Using PBEsol as implemented in VASP, we computed the maximum atomic spin moment, maximum shift of a host atom, outward shift of the neighbours and defect formation energy of 10 tin vacancies, and the table shows them side by side.

```
crystal    crystal structure                                      defect  max. spin moment of an atom (μB)  max. shift of a host atom (Å)  mean outward shift of neighbours (Å)  defect formation energy (eV)
Fe3Sn                  Fm-3m                Sn vacancy, cell of 31 atoms                             2.638                           0.88                                  -0.5                           0.8
GeSn3O8                 Pmmm  Sn vacancy (site 2 of 3), cell of 23 atoms                             0.492                           0.04                                   0.0                          12.1
Si2SnO6                   C2                Sn vacancy, cell of 35 atoms                             0.668                           0.26                                   0.0                          12.1
SnO2                    I4/m                Sn vacancy, cell of 35 atoms                             0.553                           0.19                                   0.1                           6.9
SiGeSn2O8                I-4  Sn vacancy (8-fold site), cell of 23 atoms                             0.449                           0.30                                   0.1                          11.2
Zn2GeSnO6                 R3                Sn vacancy, cell of 39 atoms                             0.327                           0.48                                   0.1                           9.3
Sn3N4                  Fd-3m  Sn vacancy (6-fold site), cell of 27 atoms                             0.404                           0.16                                   0.2                           8.0
Li2SnN2                P-3m1                Sn vacancy, cell of 44 atoms                             0.339                           0.26                                   0.2                           6.9
HfSn3O8                 Cmmm  Sn vacancy (site 1 of 2), cell of 23 atoms                             0.594                           0.53                                   0.2                          12.2
Zn2SnO4               spinel                Sn vacancy, cell of 27 atoms                             0.583                           0.21                                   0.2                           8.8
```

Set against each other, the defect formation energies and maximum atomic spin moments of these crystals scatter without a clear pattern. Splitting the table helps: the 7 entries that contain oxygen average 10.4 eV in defect formation energy, the remaining ones 5.2 eV. The Sn vacancy in Fe3Sn has the lowest defect formation energy in the set, 0.8 eV, while that of the Sn vacancy in HfSn3O8 is the highest, at 12.2 eV. The defects are neutral, and their energies refer to atoms exchanged with the pure elements.